Density of states near the Fermi level, degree of spin polarisation near the Fermi level and maximum atomic spin moment of crystals of space group P2_1

The following density of states near the Fermi level, degree of spin polarisation near the Fermi level and maximum atomic spin moment values were obtained from unnamed-code calculations with r2SCAN. The set comprised 8 crystals of space group P2_1. All calculations used structures previously relaxed at the PBEsol level. The mean atomic mass listed was obtained from the formula of each crystal.

| crystal | DOS within 0.2 eV of the Fermi level (states/eV per atom) | degree of spin polarisation (%) | max. spin moment of an atom (μB) | mean atomic mass (u) |
|---|---|---|---|---|
| NbMnGe2 | 0.5 | 0.4 | 3.1 | 73.28 |
| MnReGe2 | 0.5 | 1.9 | 3.0 | 96.60 |
| NbMnSi2 | 0.4 | 11.4 | 2.4 | 51.00 |
| MnGaFeAs | 0.5 | 15.2 | 2.5 | 63.86 |
| NbMnSn2 | 0.6 | 15.8 | 3.6 | 96.32 |
| CoRuSiGe | 0.1 | 22.2 | 1.1 | 65.18 |
| CrCoSi2 | 0.5 | 32.8 | 0.7 | 41.77 |
| FeMoSi2 | 0.5 | 35.1 | 1.8 | 51.99 |

Crystals with a higher degree of spin polarisation near the Fermi level generally had a smaller maximum atomic spin moment. Against the tendency, NbMnSn2 shows a higher degree of spin polarisation near the Fermi level than MnReGe2 (15.8 % vs. 1.9 %), while its maximum atomic spin moment is larger (3.6 μB vs. 3.0 μB).